A comparison of crystals of space group F-43m by elastic constant C11, Young's modulus and density

My calculations with PET-OMat-S in UPET 0.3.1 gave the elastic constant C11, Young's modulus and density of the 10 crystals of space group F-43m shown in the table.

| crystal | C11 (GPa) | Young's modulus (GPa) | density (g/cm³) |
|---|---|---|---|
| CrGaFeCo | 126.15 | 92 | 7.9 |
| MgCo4NiO8 | 241.95 | 159 | 5.5 |
| NbCo4W | 362.03 | 298 | 11.5 |
| ScZrIr4 | 332.90 | 274 | 14.8 |
| Co4WMo | 374.16 | 311 | 11.9 |
| MnCoRhGe | 231.62 | 175 | 9.2 |
| CaTiCuH6 | 88.42 | 64 | 2.6 |
| MgSc4MnSe8 | 75.20 | 55 | 4.2 |
| ZnBe4Ag | 245.02 | 215 | 5.6 |
| ScAlCdAu | 90.25 | 53 | 8.3 |

As far as I can see, the Young's modulus tends to be higher where the elastic constant C11 is higher, with some exceptions. I noticed at least one case that does not fit. With 241.95 GPa, the elastic constant C11 of MgCo4NiO8 is higher than the 231.62 GPa of MnCoRhGe, but the Young's modulus of MgCo4NiO8 is lower, at 159 GPa against 175 GPa.